For 11 crystals that contain lithium, the mean nearest-neighbour distance, minimum optical phonon frequency and maximum zone-centre phonon frequency without LO shift were calculated with r2SCAN, using GPAW. The values are collected below.

| crystal | structure | mean nearest-neighbour distance (Å) | min. optical phonon at Γ (cm⁻¹) | max. phonon at Γ, no LO shift (cm⁻¹) |
|---|---|---|---|---|
| Li2AlRh | F-43m | 2.5874 | 227 | 449.2 |
| Li2MgPb | Heusler | 2.9354 | 127 | 321.5 |
| LiPd2Ge | Heusler | 2.6136 | 124 | 393.6 |
| LiMgPtSn | F-43m | 2.7934 | 116 | 343.6 |
| LiAgSe | half-Heusler | 2.6822 | 112 | 216.2 |
| Li2CdPd | Heusler | 2.6909 | 89 | 400.1 |
| LiCdAg2 | Heusler | 2.8295 | 87 | 299.3 |
| LiCdAuSn | F-43m | 2.9225 | 84 | 251.2 |
| LiPb | Fd-3m | 3.2028 | 76 | 201.2 |
| Li2CdSn | Heusler | 2.8954 | 75 | 303.9 |
| Li2CoCl4 | Cmmm | 2.4649 | -299 | 375.4 |

The mean nearest-neighbour distance is largest for LiPb (3.2028 Å) and smallest for Li2CoCl4 (2.4649 Å). Crystals with a higher maximum zone-centre phonon frequency without LO shift mostly have a smaller mean nearest-neighbour distance, though not in every case.

One case against the tendency: Li2MgPb has a maximum zone-centre phonon frequency without LO shift of 321.5 cm⁻¹ and LiAgSe one of 216.2 cm⁻¹, but the mean nearest-neighbour distance of Li2MgPb (2.9354 Å) is larger than that of LiAgSe (2.6822 Å). Li2CdPd and Li2CoCl4 likewise do not follow the pattern. Li2CdPd has a higher maximum zone-centre phonon frequency without LO shift than Li2CoCl4 (400.1 cm⁻¹ and 375.4 cm⁻¹), while its mean nearest-neighbour distance is larger, at 2.6909 Å for Li2CdPd and 2.4649 Å for Li2CoCl4.

In the table of phonon frequencies, a negative value stands for an imaginary frequency. Where one appears, the structure is not stable in this form.